**Mean nearest-neighbour distance, band gap, density and formation energy of crystals of space group I4/m that contain tungsten**

For 13 crystals of space group I4/m that contain tungsten we have calculated the mean nearest-neighbour distance, band gap, density and formation energy with r2SCAN, using the unnamed code, and the results are collected in the following table.

```
crystal,mean nearest-neighbour distance (Å),band gap (eV),density (g/cm³),formation energy (eV/atom)
Pt4W,2.739,0.0,21.0,-0.277
Cu4W,2.496,0.0,11.7,0.401
Ca2ZnWO6,2.025,3.4,6.0,-2.666
Sr2ZnWO6,2.069,3.4,6.9,-2.709
Ir4W,2.702,0.0,21.9,-0.186
Sr2CdWO6,2.082,3.6,6.9,-2.619
Au4W,2.829,0.0,19.0,0.450
MgZn2WO6,1.955,2.2,6.7,-1.921
Ba2CaWO6,2.141,3.3,6.7,-3.074
Sr2MgWO6,2.072,3.5,6.4,-3.020
Ru4W,2.654,0.0,13.9,0.064
Pd4W,2.713,0.0,13.7,-0.078
CaWPb2O6,2.095,2.4,8.7,-2.154
```

The table suggests that the mean nearest-neighbour distance generally follows the density: crystals whose density is higher mostly have a mean nearest-neighbour distance that is larger too. Looking closely, Sr2ZnWO6 and Ba2CaWO6 do not fit the pattern. The density is 6.9 g/cm³ for Sr2ZnWO6 and 6.7 g/cm³ for Ba2CaWO6, while the mean nearest-neighbour distance is 2.069 Å for Sr2ZnWO6 and 2.141 Å for Ba2CaWO6, so the mean nearest-neighbour distance of Sr2ZnWO6 is smaller.